Results for crystals that contain tin: band gaps

For 10 crystals that contain tin, we calculated the band gaps with AM05, using VASP. The results are collected in the table. For the structure relaxation, r2SCAN was used, which is not the method behind the values shown here. Keep in mind that the mean atomic mass is given by the formula. It is not an output of the calculations.

```
crystal              band gap (eV)  mean atomic mass (u)
Ca2SnO4 (Pbam)                 3.0                  37.6
SnO2 (C2/m)                    1.2                  50.2
SrSnO3 (Imma)                  1.9                  50.9
Si7Ge3Sn2 (P3m1)               0.0                  54.3
ScTaSn2O6 (P4/mmm)             1.5                  55.9
Ba2ZrSnO6 (P4/mmm)             2.3                  58.1
HfSnS4 (Imma)                  0.4                  70.9
Cu3Ag3Sn2 (Pmm2)               0.0                  94.0
Zr10AlIn6Sn (P-31m)            0.0                  97.0
CuAg2Sn3 (R-3c)                0.0                 105.9
```

- If you split the table into the 5 crystals that contain oxygen and the rest, the mean band gap is 2.0 eV for the first group and 0.1 eV for the second.
- On the whole, the mean atomic mass falls as the band gap rises: where the band gap is larger, the mean atomic mass is mostly lower.
- Ba2ZrSnO6 and SnO2 go against this tendency. The band gap is 2.3 eV for Ba2ZrSnO6 and 1.2 eV for SnO2, so it is larger for Ba2ZrSnO6, but the mean atomic mass of Ba2ZrSnO6 is higher: 58.1 u compared with 50.2 u.

Band gaps calculated with AM05 are usually smaller than measured ones.